### Crystals of space group P2_1/c: minimum direct gap, volume per atom and maximum zone-centre phonon frequency without LO shift

The table lists the minimum direct gap, volume per atom and maximum zone-centre phonon frequency without LO shift of 9 crystals of space group P2_1/c, calculated with PBEsol in the unnamed code.

\begin{tabular}{lrrr}
\hline
crystal & minimum direct gap (eV) & volume per atom (Å³) & max. phonon at Γ, no LO shift (cm⁻¹) \\
\hline
LuScAl2O6 & 3.08 & 11.02 & 800 \\
HfTiO4 & 2.19 & 11.37 & 793 \\
NbSbO4 & 2.09 & 13.57 & 860 \\
HfTiPb2O6 & 1.36 & 12.87 & 807 \\
IrAs2 & 1.03 & 17.41 & 318 \\
HfSe2 & 0.81 & 22.34 & 242 \\
CuP2 & 0.80 & 15.59 & 488 \\
SnO2 & 0.61 & 13.91 & 800 \\
RhAs2 & 0.48 & 17.14 & 299 \\
\hline
\end{tabular}

Where the maximum zone-centre phonon frequency without LO shift is higher, the volume per atom is usually smaller. One case against the trend: for NbSbO4 the maximum zone-centre phonon frequency without LO shift is 860 cm⁻¹ and the volume per atom is 13.57 Å³, for LuScAl2O6 the maximum zone-centre phonon frequency without LO shift is 800 cm⁻¹ and the volume per atom is 11.02 Å³. The higher maximum zone-centre phonon frequency without LO shift here comes with the larger volume per atom. HfSe2 has the largest volume per atom in the table (22.34 Å³), and LuScAl2O6 has the smallest volume per atom (11.02 Å³). The 5 crystals that contain oxygen have a mean volume per atom of 12.55 Å³, the others one of 18.12 Å³.